## Calculated band gaps of crystals with the cubic perovskite structure

Using VASP 6.6.1 with r2SCAN+rVV10, I obtained the band gaps of 12 crystals with the cubic perovskite structure, listed in the table below. All calculations used structures that had previously been relaxed with PBE. The mean atomic mass in the table is not a result of the calculations but follows directly from the chemical formula.

```
crystal  band gap (eV)  mean atomic mass (u)
YAlO3            3.354                  32.8
SrTiO3           2.179                  36.7
CdTiO3           0.466                  41.7
LaAlO3           3.936                  42.8
SrNbO3           0.000                  45.7
LaScO3           3.224                  46.4
SrRuO3           0.000                  47.3
LaFeO3           0.000                  48.6
CsHgF3           1.139                  78.1
CsPbF3           3.322                  79.4
CsPbBr3          2.129                 116.0
CsPbI3           1.773                 144.2
```

The band gaps show no clear dependence on the mean atomic masses in this table. For CsHgF3 and CsPbF3 I obtain nearly equal mean atomic masses (78.1 u and 79.4 u) but distinctly different band gaps, namely 1.139 eV and 3.322 eV.